**Crystals of space group I4/mmm that contain antimony: formation energy, density and lattice parameter a**

The formation energy, density and lattice parameter a given here for 11 crystals of space group I4/mmm that contain antimony are calculated values (PBE, Quantum ESPRESSO). Mean atomic masses were computed from the formula of each crystal and are not results of the calculations.

| crystal | formation energy (eV/atom) | density (g/cm³) | a (Å) | mean atomic mass (u) |
|---|---|---|---|---|
| Bi4Sb | 0.1521 | 10.33 | 3.9421 | 192 |
| LiAu2Sb2 | −0.0764 | 8.33 | 4.6248 | 129 |
| Ni9Sn2Sb | −0.1316 | 9.43 | 3.7944 | 74 |
| CaMnSb2 | −0.4071 | 5.56 | 4.3844 | 85 |
| BaMnBiSb | −0.5262 | 6.86 | 4.5725 | 131 |
| BaCdSb2 | −0.6200 | 6.26 | 4.6037 | 123 |
| La2Sb | −0.9091 | 6.69 | 4.6653 | 133 |
| Ba2CuSb2O6 | −1.4976 | 6.12 | 3.7240 | 62 |
| Ba4Sb2O | −1.5388 | 5.23 | 5.2807 | 116 |
| Sr4Sb2O | −1.5860 | 4.67 | 4.9971 | 87 |
| Ca4Sb2O | −1.6306 | 3.86 | 4.7005 | 60 |

The highest density in the table is found for Bi4Sb, with 10.33 g/cm³. The lowest density is that of Ca4Sb2O, with 3.86 g/cm³. The formation energy tends to increase with the density: crystals whose density is higher mostly have a higher formation energy. La2Sb and CaMnSb2 do not follow this trend. La2Sb has the higher density (6.69 g/cm³ against 5.56 g/cm³), but its formation energy is lower (−0.9091 eV/atom against −0.4071 eV/atom). Along Ca4Sb2O 3.86 g/cm³, Sr4Sb2O 4.67 g/cm³, Ba4Sb2O 5.23 g/cm³, where only one element changes, going down its group, the density increases monotonically. For the 4 crystals that contain oxygen, the mean density is 4.97 g/cm³. For the remaining crystals it is 7.64 g/cm³.